The volume per atom and density in this table come from PBE calculations in the unnamed code and cover 12 crystals of space group P4mm. Mean atomic masses are not from the calculations but from the formulas.

| crystal | mean atomic mass (u) | volume per atom (Å³) | density (g/cm³) |
|---|---|---|---|
| Nb3B5 | 41.60 | 10.4 | 6.65 |
| WSi2B2 | 52.33 | 11.5 | 7.55 |
| VCuSi3 | 39.75 | 15.8 | 4.19 |
| ScAl2P3 | 31.97 | 18.8 | 2.82 |
| Ti4H | 38.50 | 19.5 | 3.28 |
| Al2As | 42.96 | 19.8 | 3.60 |
| Ga2Sn2O3 | 60.69 | 20.0 | 5.05 |
| InP | 72.90 | 26.8 | 4.52 |
| Sn4AsSe | 104.79 | 27.1 | 6.41 |
| YbBi | 191.01 | 31.5 | 10.08 |
| AsTe2 | 110.04 | 32.6 | 5.60 |
| GaBiSe4 | 99.10 | 41.7 | 3.95 |

The largest volume per atom in the table belongs to GaBiSe4 (41.7 Å³), the smallest to Nb3B5 (10.4 Å³). I see a general tendency for a higher mean atomic mass to go with a larger volume per atom. Nb3B5 does not fit the trend. Compared with ScAl2P3, its mean atomic mass is higher (41.60 u against 31.97 u), while its volume per atom is smaller (10.4 Å³ against 18.8 Å³).